For 7 films with (001) faces that contain silicon, the mean nearest-neighbour distance and surface energy were calculated with SevenNet-l3i5 using SevenNet. The results are collected in the following table.

| crystal | crystal structure | film | mean nearest-neighbour distance (Å) | surface energy (J/m²) |
|---|---|---|---|---|
| NiSi(001) | Pnma | 5.6 Å | 2.281 | 1.754 |
| W2MoSi6(001) | C222 | 13.3 Å | 2.529 | 1.357 |
| LaMnSi2(001) | Cmcm | 8.1 Å | 2.545 | 1.234 |
| TiSiGe(001) | C2/c | 6.5 Å | 2.605 | 1.469 |
| PdSi(001) | Pnma | 6.2 Å | 2.442 | 1.181 |
| Ni2SiGe(001) | P2_1/m | 11.3 Å | 2.310 | 0.993 |
| IrSi(001) | P2_13 | 7.1 Å | 2.428 | 0.974 |

The largest mean nearest-neighbour distance in the table belongs to TiSiGe(001), at 2.605 Å. The smallest belongs to NiSi(001), at 2.281 Å. No clear relation between the mean nearest-neighbour distance and the surface energy is apparent in this table.